**A table of band gap and surface energy for films that contain phosphorus**

Here we look at 11 films that contain phosphorus. For each one, the table gives the band gap and surface energy, calculated with PBEsol using GPAW.

```
crystal          crystal structure    film  band gap (eV)  surface energy (J/m²)
ScP(001)                 rock salt   5.3 Å           0.00                    0.9
GaInAsP(11-20)                P3m1   6.1 Å           0.78                    0.6
Fe3NiP2(100)                Pmn2_1   7.0 Å           0.00                    2.4
Cd2SiSnP4(100)                 I-4   5.8 Å           0.98                    0.7
CaCoNiP2(100)                I-4m2   7.7 Å           0.00                    1.4
Ga3SbAsP(11-20)               P3m1   4.1 Å           1.50                    0.5
Ag3SnP7(010)                P2_1/m  16.5 Å           0.23                    1.0
Hf4P4C(100)                 I4/mmm   6.8 Å           0.00                    1.0
GeSnPCl(11-20)                 R3m   7.8 Å           0.43                    0.4
LiCrPBr(11-20)                P3m1   5.3 Å           0.29                    0.8
MoP2(100)                     C2/m  14.7 Å           0.00                    1.7
```

Among these crystals, the surface energy is highest for Fe3NiP2(100), where it reaches 2.4 J/m². It is lowest for GeSnPCl(11-20), at 0.4 J/m². Comparing any two crystals in the table, the one with the higher surface energy will usually have the smaller band gap. This is a general pattern rather than a rule without exceptions. We can see an exception when we compare Cd2SiSnP4(100) with GeSnPCl(11-20). Cd2SiSnP4(100) has the higher surface energy (0.7 J/m² against 0.4 J/m²), and yet its band gap of 0.98 eV is larger than the 0.43 eV of GeSnPCl(11-20).